Shear modulus, elastic constant C13 and elastic constant C33 for crystals that contain molybdenum

Each row holds one of 10 crystals that contain molybdenum. The columns give the shear modulus, elastic constant C13 and elastic constant C33, calculated with PET-MAD-S 1.6 in UPET 0.3.1.

```
crystal             shear modulus (GPa)  C13 (GPa)  C33 (GPa)
NbV2Mo2C5 (I4/mmm)                137.7        108      563.3
Nb3Mo3C2N4 (P-3m1)                159.7        208      558.7
W2MoN3 (R3)                        68.4        264      558.0
Hf2Mo2CN3 (R-3m)                  140.1        142      423.8
WMoSiB (P3m1)                     138.2        188      412.5
RuMoGe (P-6m2)                     81.9         79      388.9
Ru2Mo2As3C (P3m1)                  70.0        189      349.1
Al3Mo2 (I4/mmm)                    67.4         85      314.9
Ti2RuMo (P4/mmm)                   66.0         94      311.2
VMoC2 (R3m)                        47.2        188      301.5
```

Among these crystals, the elastic constant C33 is highest for NbV2Mo2C5 (563.3 GPa). It is lowest for VMoC2 (301.5 GPa). In most cases, the crystal with the higher elastic constant C33 also has the higher shear modulus. Some pairs break this pattern. Against the trend, the shear modulus of NbV2Mo2C5 is lower than that of Hf2Mo2CN3, at 137.7 GPa against 140.1 GPa. This holds although the elastic constant C33 of NbV2Mo2C5 is higher, at 563.3 GPa against 423.8 GPa. For the 3 crystals that contain nitrogen, the elastic constant C33 averages 513.5 GPa. For all others it averages 377.3 GPa.